**On the distance to the site's neighbours, gap between filled and empty levels and substitution energy of cobalt-doped crystals**

The following table holds calculated distance to the site's neighbours, gap between filled and empty levels and substitution energy for 8 cobalt-doped crystals. The calculations used r2SCAN and were run in the unnamed plane-wave code.

\begin{tabular}{lrrrrr}
\hline
crystal & crystal structure & defect & mean distance to neighbours (Å) & gap between filled and empty levels (eV) & substitution energy (eV) \\
\hline
Si13Sn & R3 & Co-doped, cell of 28 atoms & 2.28 & 0.000 & 1.9 \\
AlCuO2 & P6\_3/mmc & Co-doped, cell of 32 atoms & 1.92 & 1.316 & 4.6 \\
LaAlO3 & R-3c & Co-doped, cell of 40 atoms & 1.97 & 0.897 & 5.9 \\
Mg2Al3GaO8 & R-3m & Co-doped, cell of 28 atoms & 1.94 & 2.439 & 4.9 \\
Sc3In2N5 & C2/m & Co-doped, cell of 30 atoms & 2.17 & 1.513 & 1.1 \\
WSi2 & P6\_222 & Co-doped, cell of 27 atoms & 2.55 & 0.000 & 0.4 \\
GaInO3 & P6\_3/mmc & Co-doped, cell of 40 atoms & 1.95 & 0.000 & 3.0 \\
HgTe & zinc blende & Co-doped, cell of 32 atoms & 2.60 & 0.000 & 0.4 \\
\hline
\end{tabular}

The mean substitution energy is 5.1 eV for the 3 crystals that contain aluminium and 1.4 eV for the others. The substitution energy and the distance to the site's neighbours mostly move in opposite directions: crystals with a higher substitution energy usually show a smaller distance to the site's neighbours. Compare Co-doped LaAlO3 and Co-doped AlCuO2: the first has the higher substitution energy, 5.9 eV against 4.6 eV, but its distance to the site's neighbours is larger, 1.97 Å against 1.92 Å.

Energies of the neutral defects are referred to the pure elements, with which the atoms are exchanged.